**Point defects in crystals that contain manganese and their calculated maximum atomic spin moment and density of states near the Fermi level**

CP2K 2026.2 calculations at the PBEsol level were carried out for 8 point defects in crystals that contain manganese, and the resulting maximum atomic spin moment and density of states near the Fermi level are tabulated below.

```
crystal	crystal structure	defect	max. spin moment of an atom (μB)	DOS within 0.4 eV of the Fermi level (states/eV per atom)
MnPtSb	half-Heusler	As-doped, cell of 24 atoms	4.3	0.295
MnRhAs	P-62m	16.7% Cu	3.6	0.527
MnNiGe	P6_3/mmc	25% Au	3.9	0.594
BaMn2As2	I4/mmm	Y-doped, cell of 25 atoms	3.7	0.599
CsMn2P2	I4/mmm	25% As	2.1	0.605
MnCoTeC	Pmn2_1	As-doped, cell of 32 atoms	3.1	0.623
SrMn2P2	P-3m1	Mn vacancy, cell of 29 atoms	2.5	0.679
MnNi6Pd	P4/mmm	16.7% Zn	3.4	1.198
```

- Crystals with a larger maximum atomic spin moment tend to have a lower density of states near the Fermi level.
- An exception is formed by MnNi6Pd with 16.7% Zn and CsMn2P2 with 25% As: the maximum atomic spin moment of MnNi6Pd with 16.7% Zn (3.4 μB) is larger than that of CsMn2P2 with 25% As (2.1 μB), yet its density of states near the Fermi level (1.198 states/eV per atom) is higher than that of CsMn2P2 with 25% As (0.605 states/eV per atom).
- The largest maximum atomic spin moment in the table is found for As-doped MnPtSb (4.3 μB), the smallest for CsMn2P2 with 25% As (2.1 μB).